# Computed formation energy and transverse speed of sound for a set of crystals of three elements

The entries of the following table give the formation energy and transverse speed of sound of 14 crystals of three elements, as computed with PBE+D3 in CP2K 2026.2.

```
crystal   structure  formation energy (eV/atom)  transverse speed of sound (km/s)
GaGeSn2          Cm                        0.07                               1.7
In2BP3        I-4m2                        0.02                               3.0
CsRbH2         R-3m                       -0.18                               1.6
Hg3SeS2          C2                       -0.20                               1.3
GaBP2           R3m                       -0.20                               4.7
GaAgTe2       I-42d                       -0.27                               1.7
Al2SbAs       P-4m2                       -0.30                               2.9
TeSO6           R-3                       -0.50                               4.8
GaInS3          R3c                       -0.66                               2.0
Ca4BiAs        I4mm                       -0.88                               2.6
Ca4SbAs        I4mm                       -0.95                               2.9
Li2CdCl4     spinel                       -1.66                               1.8
CsRbBr2        R-3m                       -2.05                               1.3
CsRbCl2        R-3m                       -2.15                               1.5
```

For the 3 crystals that contain rubidium, the transverse speed of sound averages 1.5 km/s. The remaining entries average 2.7 km/s. Comparing the formation energy with the transverse speed of sound across the table reveals no clear trend.